Table of computed degree of spin polarisation near the Fermi level and maximum atomic spin moment for crystals that contain manganese

The following table presents the degree of spin polarisation near the Fermi level and maximum atomic spin moment of 10 crystals that contain manganese, as calculated with optB86b-vdW using VASP 6.6.1. The calculations rest on crystal structures obtained beforehand by relaxation with PBEsol. The mean atomic mass follows from the formula of each compound and is included for reference, not as a calculated result.

\begin{tabular}{lrrrr}
\hline
crystal & structure & degree of spin polarisation (\%) & max. spin moment of an atom (μB) & mean atomic mass (u) \\
\hline
Rb2MnAgF6 & Fm-3m & 100.0 & 3.718 & 45 \\
Y2MnCoO6 & P-6m2 & 71.6 & 3.479 & 39 \\
MnFeNi6 & P4/mmm & 29.5 & 3.214 & 58 \\
MnCo & CsCl type & 79.3 & 2.716 & 57 \\
MnFe3Co2 & P-3m1 & 26.0 & 2.543 & 57 \\
Mn2Fe2Co & C2/m & 13.2 & 2.146 & 56 \\
Mn3Ga2Fe3 & C2/m & 2.0 & 1.875 & 59 \\
VMnAsP & P3m1 & 2.4 & 1.823 & 53 \\
Mn6GePb & P-6m2 & 27.0 & 1.662 & 76 \\
MnAl5Co2NiPt & Pm & 7.1 & 1.084 & 56 \\
\hline
\end{tabular}

Crystals with a higher degree of spin polarisation near the Fermi level generally have a larger maximum atomic spin moment as well, although the relation is not strict. A counterexample is provided by Mn6GePb and Mn2Fe2Co. With a degree of spin polarisation near the Fermi level of 27.0 %, Mn6GePb exceeds the 13.2 % of Mn2Fe2Co in this respect, yet its maximum atomic spin moment is smaller: 1.662 μB, as opposed to 2.146 μB for Mn2Fe2Co. The largest maximum atomic spin moment in the table belongs to Rb2MnAgF6, with 3.718 μB. The smallest maximum atomic spin moment is that of MnAl5Co2NiPt, with 1.084 μB.